**A computational survey of formation energy, Young's modulus and bulk modulus in crystals of space group Imm2**

We report the formation energy, Young's modulus and bulk modulus of 17 crystals of space group Imm2. All values were obtained from SevenNet-l3i5 calculations performed with SevenNet.

| crystal | formation energy (eV/atom) | Young's modulus (GPa) | bulk modulus (GPa) |
|---|---|---|---|
| BaSrCuO3 | −2.000 | 116.3 | 88.09 |
| Al4Ag3AuO8 | −1.950 | 151.6 | 157.39 |
| SrRu2PbO6 | −1.350 | 123.1 | 167.02 |
| Zr2NbCN2 | −1.270 | 313.3 | 237.71 |
| TaNbP2 | −0.973 | 254.2 | 202.75 |
| TaNbAsP | −0.798 | 236.4 | 189.33 |
| AlGa2P2N | −0.432 | 102.1 | 86.61 |
| Ga4InN5 | −0.365 | 204.3 | 161.97 |
| CrNiTe2 | −0.142 | 69.5 | 74.21 |
| AlGa2In2Sb5 | −0.134 | 40.7 | 33.92 |
| NbSi2C3 | −0.054 | 180.9 | 179.30 |
| CoNiPt | −0.052 | 212.6 | 231.84 |
| Co3Pd | 0.057 | 159.0 | 176.78 |
| Ge9Pb | 0.063 | 56.0 | 54.44 |
| Si4GeSn | 0.107 | 87.9 | 65.58 |
| MoSi2C3 | 0.160 | 204.1 | 252.28 |
| Si2Ge2PbC | 0.303 | 58.8 | 63.14 |

The highest bulk modulus in the table, 252.28 GPa, belongs to MoSi2C3, and the lowest, 33.92 GPa, to AlGa2In2Sb5. The bulk modulus generally follows the Young's modulus, being higher in crystals whose Young's modulus is higher. This tendency is not without exceptions. Although TaNbP2 has the higher Young's modulus (254.2 GPa against 204.1 GPa for MoSi2C3), its bulk modulus of 202.75 GPa is lower than that of MoSi2C3, 252.28 GPa. The comparison of Ga4InN5 with MoSi2C3 is instructive: the Young's modulus is practically equal (204.3 GPa versus 204.1 GPa), while the bulk modulus differs clearly (161.97 GPa versus 252.28 GPa).